Table of bulk modulus and lattice parameter a for crystals of space group P3m1 that contain arsenic

For 12 crystals of space group P3m1 that contain arsenic, the table gives the bulk modulus and lattice parameter a. The values come from calculations with PBEsol, carried out in GPAW.

```
crystal    bulk modulus (GPa)  a (Å)
GaInAs2                    62   4.15
Ga3SbAs2                   63   4.13
Al2SbAs                    61   4.17
In3SbAs2                   49   4.39
Ga2InAs3                   65   4.11
Cd2AsCl                    33   4.42
Al2BAs3                    82   3.80
BaInAuAs2                  53   4.45
Ga2SbAs                    60   4.16
B2SbAs                    120   3.52
Ga5InAs6                   66   4.05
AlGa2As3                   72   4.02
```

Among these crystals, B2SbAs reaches the highest bulk modulus. The crystal with the lowest bulk modulus is Cd2AsCl. The lattice parameter a and the bulk modulus broadly run in opposite directions. One exception is Al2SbAs. Its lattice parameter a of 4.17 Å exceeds the 4.16 Å of Ga2SbAs, but its bulk modulus (61 GPa) is higher than that of Ga2SbAs (60 GPa). The series B2SbAs 120 GPa, Al2SbAs 61 GPa, Ga2SbAs 60 GPa replaces one element by its heavier homologues. Each replacement lowers the bulk modulus.